Calculations with PBEsol, carried out in GPAW 26.7.0, provide the maximum shift of a host atom, maximum gap near the Fermi level and outward shift of the neighbours of the 8 point defects in crystals that contain zinc listed in the table below.

| crystal | crystal structure | defect | max. shift of a host atom (Å) | max. gap near the Fermi level (eV) | mean outward shift of neighbours (Å) |
|---|---|---|---|---|---|
| ZnTe | P6_222 | Te vacancy, cell of 23 atoms | 1.6 | 0.443 | 0.022 |
| Zn2HgTe2Se | P3m1 | Zn vacancy (next to 3 Se and 1 Te), cell of 23 atoms | 0.2 | 0.549 | −0.066 |
| ZnS | zinc blende | S-on-Zn antisite, cell of 32 atoms | 0.2 | 1.468 | 0.122 |
| Zn3BeSeS3 | R3m | Zn-on-Be antisite, cell of 32 atoms | 0.2 | 1.797 | 0.134 |
| Zn3Se2S | P3m1 | S-on-Se antisite (site 1 of 2), cell of 24 atoms | 0.1 | 1.359 | −0.081 |
| Zn5Se2S3 | R3m | Se-on-S antisite (site 2 of 3), cell of 30 atoms | 0.1 | 1.458 | 0.086 |
| Na2MgZnAs2 | P-4m2 | Na-on-Mg antisite, −2% biaxial strain in the (001) plane, cell of 24 atoms | 0.1 | 0.495 | 0.029 |
| Cu2ZnSnS4 | I-42m | Cu vacancy, cell of 31 atoms | 0.1 | 0.261 | −0.070 |

The largest maximum gap near the Fermi level in the table belongs to the Zn-on-Be antisite in Zn3BeSeS3, at 1.797 eV, while the smallest is that of the Cu vacancy in Cu2ZnSnS4, at 0.261 eV. A tendency can be observed for the maximum gap near the Fermi level to be larger in crystals whose outward shift of the neighbours is larger, though not without exceptions. Compared with the S-on-Se antisite in Zn3Se2S, the Te vacancy in ZnTe has the larger outward shift of the neighbours (0.022 Å against −0.081 Å) and nevertheless the smaller maximum gap near the Fermi level (0.443 eV against 1.359 eV), contrary to the tendency. Among the 5 crystals that contain sulfur, the maximum gap near the Fermi level averages 1.269 eV, whereas the remaining crystals average 0.496 eV.